Calculated with PBE in GPAW 26.7.0, the lattice parameter b and mean nearest-neighbour distance of 8 crystals of space group P2/m that contain sulfur are summarized in the following table.

| crystal | b (Å) | mean nearest-neighbour distance (Å) |
|---|---|---|
| Sn4Te2SeS | 4.36 | 3.026 |
| Cd4TeSe2S | 4.04 | 2.708 |
| Na2LiSc3S6 | 3.80 | 2.554 |
| GaHgS2Cl | 3.56 | 2.530 |
| NaCrTeS4 | 3.69 | 2.528 |
| ZrCrAgS4 | 3.61 | 2.492 |
| ZnGaS2Cl | 3.52 | 2.410 |
| FeSeS | 3.51 | 2.294 |

Across the table, mean nearest-neighbour distance and lattice parameter b broadly rise together. One departure from this trend involves GaHgS2Cl and NaCrTeS4: although the mean nearest-neighbour distance of GaHgS2Cl is larger (2.530 Å versus 2.528 Å), its lattice parameter b, 3.56 Å, is smaller than that of NaCrTeS4, 3.69 Å. The mean nearest-neighbour distance ranges from 2.294 Å for FeSeS to 3.026 Å for Sn4Te2SeS.